Ran 9 films with (001) faces in VASP with PBE. The table lists the resulting work function, net spin moment per atom, density of states near the Fermi level and surface energy.

```
crystal      crystal structure    film  work function (eV)  net moment per atom (μB)  DOS within 0.2 eV of the Fermi level (states/eV per atom)  surface energy (J/m²)
NdS(001)             rock salt   5.8 Å                 2.4                     1.911                                                        2.3                    0.6
Mn2As(001)              P4/nmm  19.0 Å                 3.6                     1.722                                                        0.9                    1.2
NiO(001)             rock salt   8.4 Å                 4.4                     0.885                                                        0.5                    0.6
SrRuO3(001)               Pnma   8.4 Å                 4.5                     0.365                                                        0.4                    1.0
MnGe(001)                P2_13   4.8 Å                 4.5                     1.409                                                        0.7                    1.2
Fe3Ni4(001)               C2/m  11.6 Å                 4.6                     1.518                                                        1.0                    2.1
VO2(001)              P4_2/mnm   7.1 Å                 4.8                     0.200                                                        0.5                    1.2
Co3Ir2(001)               Immm  12.9 Å                 4.9                     1.133                                                        1.5                    2.7
MnO2(001)               rutile   7.2 Å                 5.6                     0.982                                                        0.5                    1.8
```

Surface energy and work function tend to rise together here. There are exceptions. Mn2As(001) is an exception with respect to SrRuO3(001). Its surface energy is higher (1.2 J/m² against 1.0 J/m²), but its work function is smaller (3.6 eV against 4.5 eV).